Take 11 crystals with the wurtzite structure. Their lattice parameter a, shear modulus and elastic constant C33, as listed below, were obtained from PBEsol calculations in CP2K.

```
crystal  a (Å)  shear modulus (GPa)  C33 (GPa)
BN        2.55               385.02     1032.0
WC        3.09                65.43      603.3
BP        3.18               164.18      460.7
GaN       3.20               105.02      375.3
BAs       3.38               126.15      359.2
GaAs      4.02                40.16      141.9
AlAs      4.04                37.17      141.2
CdS       4.14                17.18       95.3
ZnTe      4.31                23.71      100.0
InAs      4.32                24.48      105.5
InSb      4.64                18.69       80.0
```

In the table, InSb has the largest lattice parameter a. That value is 4.64 Å. At the other end sits BN, with 2.55 Å. The lattice parameter a and the elastic constant C33 tend to go opposite ways. A larger lattice parameter a usually comes with a lower elastic constant C33. There can be exceptions. Not every pair follows this. For InAs, the lattice parameter a is 4.32 Å, above the 4.14 Å of CdS. But the elastic constant C33 of InAs is 105.5 GPa, which is higher than the 95.3 GPa of CdS. Group the crystals. The 3 that contain boron have a mean lattice parameter a of 3.04 Å. The remaining ones have a mean of 3.97 Å.